The data set covers 16 point defects in crystals that contain hafnium. For each of them the table gives the density of states near the Fermi level and defect formation energy, calculated with r2SCAN in the unnamed code.

```
crystal     crystal structure                                                                defect  DOS within 0.4 eV of the Fermi level (states/eV per atom)  defect formation energy (eV)
ZrHfTaSe6                   –           Se vacancy (next to 2 Ta and 1 Zr), sheet, cell of 26 atoms                                                      0.331                         2.582
HfRe2                P6_3/mmc                                   Re-on-Hf antisite, cell of 36 atoms                                                      0.781                         1.278
Th3HfPd12               P-3m1                                      H interstitial, cell of 33 atoms                                                      0.230                         0.650
HfTaNbC3                 Imm2                                          Hf vacancy, cell of 29 atoms                                                      0.243                         5.722
Hf3Ti3C2N4                 Cm                   C vacancy (next to 2 Hf and 4 Ti), cell of 35 atoms                                                      0.321                         2.036
HfTa2NbC4                C2/m                                   Hf-on-Ta antisite, cell of 32 atoms                                                      0.281                        −0.775
HfTaNb2C4                P4mm                            Nb vacancy (site 1 of 2), cell of 31 atoms                                                      0.261                         4.704
Hf3Ge2                 P4/mbm                                          Ge vacancy, cell of 39 atoms                                                      0.632                         3.436
Zr5HfN6                  P2/m                                      O interstitial, cell of 25 atoms                                                      0.276                        −0.601
ZrHfC2                   R-3m  Hf vacancy, +1% biaxial strain in the (0001) plane, cell of 31 atoms                                                      0.281                        10.010
Zr3HfC4                 Pm-3m                                          Zr vacancy, cell of 31 atoms                                                      0.246                         9.458
ZrHf2CN2                 P3m1                                   Hf-on-Zr antisite, cell of 24 atoms                                                      0.272                         0.018
HfPdBi                   I4mm                                   Bi-on-Pd antisite, cell of 27 atoms                                                      0.519                         2.146
HfH2                   I4/mmm                                     Hf interstitial, cell of 25 atoms                                                      0.236                        10.698
Hf4BN3                  Pm-3m                                           B vacancy, cell of 31 atoms                                                      0.273                         1.176
HfMoCN                   P3m1                                          Hf vacancy, cell of 35 atoms                                                      0.300                         2.541
```

Across this table, the defect formation energy shows no clear dependence on the density of states near the Fermi level. Averaged over the 5 crystals that contain nitrogen, the defect formation energy is 1.034 eV. For the rest it is 4.537 eV. Of all the crystals here, the Hf interstitial in HfH2 has the highest defect formation energy (10.698 eV) and the Hf-on-Ta antisite in HfTa2NbC4 the lowest defect formation energy (−0.775 eV). I treat every defect as neutral, and the energies are given for exchange of atoms with the pure elements.